Calculated Poisson's ratio, bulk modulus and elastic constant C33 of crystals that contain germanium

Below are 7 crystals that contain germanium with their Poisson's ratio, bulk modulus and elastic constant C33. All values were calculated with SevenNet-0 using SevenNet 0.13.0.

```
crystal             Poisson's ratio  bulk modulus (GPa)  C33 (GPa)
Co3W3Si2Ge (P-6)              0.394              251.04     279.54
CoWGe (P-62m)                 0.410              242.16     284.55
LaTaSiGeO8 (I-4m2)            0.411              162.17     392.42
Zr3Co3SiGe2 (P-6)             0.354              154.64     201.56
ThCo2Ge2 (P4/nmm)             0.410              140.17     167.76
LaFeGe (P-62m)                0.372               56.10     119.83
GeSn (wurtzite)               0.367               41.00      58.01
```

- Co3W3Si2Ge comes out on top for bulk modulus with 251.04 GPa, while GeSn sits at the bottom with 41.00 GPa.
- In most cases, the crystals with a higher elastic constant C33 also show a higher bulk modulus.
- Compare LaTaSiGeO8 with Co3W3Si2Ge. Although the elastic constant C33 of LaTaSiGeO8 is higher (392.42 GPa against 279.54 GPa), its bulk modulus is lower, at 162.17 GPa against 251.04 GPa.
- The mean bulk modulus is 197.00 GPa across the 4 crystals that contain cobalt, compared with 86.42 GPa across the others.